**Point defects in crystals that contain lithium: gap between filled and empty levels and maximum atomic spin moment**

To get a feel for how such data can be read, we start from a table of 6 point defects in crystals that contain lithium. Their gap between filled and empty levels and maximum atomic spin moment were calculated with PBEsol in the unnamed code.

```
crystal    crystal structure                                       defect  gap between filled and empty levels (eV)  max. spin moment of an atom (μB)
LiTaO3                   R3c                    P-doped, cell of 40 atoms                                      0.46                               0.4
Li3N                  P6/mmm                    C-doped, cell of 32 atoms                                      0.00                               0.4
Li4HN                 I4_1/a                    C-doped, cell of 24 atoms                                      0.00                               0.5
LiNbO3                   R3c                   Pt-doped, cell of 70 atoms                                      0.00                               0.6
LiO                 P6_3/mmc  middle pair of Co dopants, cell of 72 atoms                                      0.36                               1.3
Li2FeCoO4               R-3m                   Zn-doped, cell of 32 atoms                                      0.04                               3.5
```

Sorting the table by gap between filled and empty levels leaves the values of maximum atomic spin moment in no recognisable order, so the two appear unrelated in this set.